For 12 crystals of space group I-42m that contain arsenic we calculated the mean nearest-neighbour distance and lattice parameter c with r2SCAN, using GPAW, and collected the results in the table below. The mean atomic mass is listed for reference. It was not computed. It is fixed by the formula.

```json
[
  {"crystal": "In4SbAs2P", "mean nearest-neighbour distance (Å)": 2.62, "mean atomic mass (u)": 95, "c (Å)": 12.2752},
  {"crystal": "Ga4Sb3As", "mean nearest-neighbour distance (Å)": 2.55, "mean atomic mass (u)": 90, "c (Å)": 12.0098},
  {"crystal": "Ga2CdPbAs4", "mean nearest-neighbour distance (Å)": 2.53, "mean atomic mass (u)": 95, "c (Å)": 12.0004},
  {"crystal": "In2CdGeAs4", "mean nearest-neighbour distance (Å)": 2.52, "mean atomic mass (u)": 89, "c (Å)": 11.7454},
  {"crystal": "Ga2CdSnAs4", "mean nearest-neighbour distance (Å)": 2.52, "mean atomic mass (u)": 84, "c (Å)": 11.7779},
  {"crystal": "Au3AsSe4", "mean nearest-neighbour distance (Å)": 2.51, "mean atomic mass (u)": 123, "c (Å)": 11.7789},
  {"crystal": "Al4SbAs2P", "mean nearest-neighbour distance (Å)": 2.44, "mean atomic mass (u)": 51, "c (Å)": 11.4684},
  {"crystal": "Ga2CdSiAs4", "mean nearest-neighbour distance (Å)": 2.42, "mean atomic mass (u)": 72, "c (Å)": 11.2039},
  {"crystal": "Al4As3P", "mean nearest-neighbour distance (Å)": 2.41, "mean atomic mass (u)": 45, "c (Å)": 11.2614},
  {"crystal": "BeCdSn2As4", "mean nearest-neighbour distance (Å)": 2.41, "mean atomic mass (u)": 82, "c (Å)": 11.4945},
  {"crystal": "In4AsPN2", "mean nearest-neighbour distance (Å)": 2.32, "mean atomic mass (u)": 74, "c (Å)": 10.9451},
  {"crystal": "Al4AsPN2", "mean nearest-neighbour distance (Å)": 2.08, "mean atomic mass (u)": 30, "c (Å)": 9.8779}
]
```

For In4SbAs2P the lattice parameter c is 12.2752 Å. No crystal in the table goes above that. For Al4AsPN2 it is 9.8779 Å, and none goes below. There is a trend here. As the lattice parameter c goes up, the mean nearest-neighbour distance tends to go up too. Expect some exceptions. Not every pair follows the trend. For Au3AsSe4 the lattice parameter c is 11.7789 Å and the mean nearest-neighbour distance is 2.51 Å. For In2CdGeAs4 they are 11.7454 Å and 2.52 Å. So Au3AsSe4 has the larger lattice parameter c, but its mean nearest-neighbour distance is smaller.